## Net spin moments per atom of crystals that contain silicon

Below are calculated net spin moments per atom for 8 crystals that contain silicon. Method: PBE, program: SIESTA 5.4.2. These runs start from structures that PBEsol had already relaxed. No calculation is behind the mean atomic mass. It is read off the formula.

```json
[
  {"crystal": "MnW2Si", "structure": "Heusler", "net moment per atom (μB)": 0.39, "mean atomic mass (u)": 112.68},
  {"crystal": "Fe2SiGe3", "structure": "Fmm2", "net moment per atom (μB)": 0.00, "mean atomic mass (u)": 59.61},
  {"crystal": "TaNbIr4Mo2Si4", "structure": "Pm", "net moment per atom (μB)": 0.09, "mean atomic mass (u)": 112.25},
  {"crystal": "MnCoSi", "structure": "Pnma", "net moment per atom (μB)": 1.13, "mean atomic mass (u)": 47.32},
  {"crystal": "MnFeW2Si4", "structure": "Pmm2", "net moment per atom (μB)": 0.24, "mean atomic mass (u)": 73.85},
  {"crystal": "Co4SiGe", "structure": "Pmc2_1", "net moment per atom (μB)": 0.24, "mean atomic mass (u)": 56.07},
  {"crystal": "Nb3Co3SiGe2", "structure": "P-62m", "net moment per atom (μB)": 0.17, "mean atomic mass (u)": 69.87},
  {"crystal": "VCo8Si2Ge", "structure": "Pm", "net moment per atom (μB)": 0.18, "mean atomic mass (u)": 54.27}
]
```

Of all the crystals here, Fe2SiGe3 has the smallest net spin moment per atom, 0.00 μB, and MnCoSi the largest, 1.13 μB. Net spin moment per atom and mean atomic mass show no clear connection in this set of crystals. Mean net spin moment per atom: 0.59 μB for the 3 crystals that contain manganese, 0.14 μB for all others.